**Calculated volume per atom, band gap, effective electron mass and density for crystals that contain tellurium**

The volume per atom, band gap, effective electron mass and density of 9 crystals that contain tellurium were calculated with PBE+D3(BJ), using VASP, and are collected in the table.

| crystal | volume per atom (Å³) | band gap (eV) | electron mass (mₑ) | density (g/cm³) |
|---|---|---|---|---|
| P2TeO8 (C2/m) | 12.78 | 1.0 | 0.7 | 3.751 |
| Li2TeO3 (C2/c) | 12.94 | 3.3 | 1.6 | 4.053 |
| Hg2TeO3 (Pma2) | 20.03 | 1.9 | 0.7 | 7.968 |
| Sc2Bi2Te3S3 (Cm) | 26.92 | 0.8 | 0.5 | 6.088 |
| BiSbTeS2 (R3m) | 27.12 | 0.9 | 0.2 | 6.399 |
| Ga2TeSe (P6_3mc) | 27.25 | 0.3 | 0.1 | 5.271 |
| As2Te2ICl (P3m1) | 28.55 | 0.7 | 0.2 | 5.501 |
| ZnCdTe2 (P-4m2) | 31.32 | 0.9 | 0.1 | 5.739 |
| InTeI (P2_1/c) | 35.22 | 0.9 | 1.1 | 5.804 |

For the majority of entries, a larger band gap is accompanied by a larger effective electron mass. ZnCdTe2 and Sc2Bi2Te3S3 run counter to this trend. The band gap is 0.9 eV for ZnCdTe2 and 0.8 eV for Sc2Bi2Te3S3, whereas the effective electron mass is 0.1 mₑ and 0.5 mₑ, so that the effective electron mass of ZnCdTe2 is smaller despite its larger band gap. The band gap of Li2TeO3, 3.3 eV, is the largest band gap in the set. At the other end lies Ga2TeSe, with 0.3 eV. Separating the 3 crystals that contain oxygen from the others gives mean band gap values of 2.1 eV and 0.8 eV, respectively.